Screening results: defect formation energy and maximum shift of a host atom for point defects in crystals that contain silicon

This table brings together the defect formation energy and maximum shift of a host atom of 10 point defects in crystals that contain silicon. The numbers come from calculations with PBEsol in VASP.

| crystal | crystal structure | defect | defect formation energy (eV) | max. shift of a host atom (Å) |
|---|---|---|---|---|
| HfTaSi2 | P4/mmm | Hf vacancy, cell of 31 atoms | 2.77 | 0.213 |
| Pd6Si2Ge | P-62m | Pd vacancy (4-fold site), cell of 26 atoms | 1.43 | 0.304 |
| ZrCuSi2 | P4/nmm | Zr interstitial, cell of 33 atoms | 2.16 | 2.069 |
| PdPtSi | I-4m2 | Pt-on-Si antisite, +3% biaxial strain in the (001) plane, cell of 24 atoms | 3.16 | 0.140 |
| Si | P6_3/mmc | H interstitial, cell of 37 atoms | 1.42 | 0.437 |
| NiSi3P4 | I-42m | Ni-on-P antisite, cell of 32 atoms | 1.40 | 0.479 |
| HfSi2N4 | R3m | N vacancy (next to 3 Si), cell of 27 atoms | 4.14 | 0.187 |
| Si14GeSn | Cm | Si vacancy (site 5 of 10), cell of 31 atoms | 1.90 | 1.129 |
| SrAlSi | P-6m2 | Sr vacancy, cell of 23 atoms | 2.88 | 0.266 |
| HfSiC2 | P3m1 | C vacancy (site 2 of 6), cell of 35 atoms | 1.94 | 0.205 |

The defect formation energy spans from 1.40 eV for the Ni-on-P antisite in NiSi3P4 up to 4.14 eV for the N vacancy in HfSi2N4. Sorting the table by maximum shift of a host atom shows that the defect formation energy mostly goes the other way, so a larger maximum shift of a host atom tends to go with a lower defect formation energy. Compare the Zr interstitial in ZrCuSi2 with the Pd vacancy in Pd6Si2Ge: the maximum shift of a host atom is larger for the Zr interstitial in ZrCuSi2 (2.069 Å against 0.304 Å), while the defect formation energy is higher (2.16 eV against 1.43 eV). The Si vacancy in Si14GeSn does not follow the tendency either. Its maximum shift of a host atom of 1.129 Å is larger than the 0.437 Å of the H interstitial in Si, while its defect formation energy of 1.90 eV is higher than that of the H interstitial in Si, which is 1.42 eV. The 3 crystals that contain hafnium have a mean defect formation energy of 2.95 eV, compared with 2.05 eV for the rest.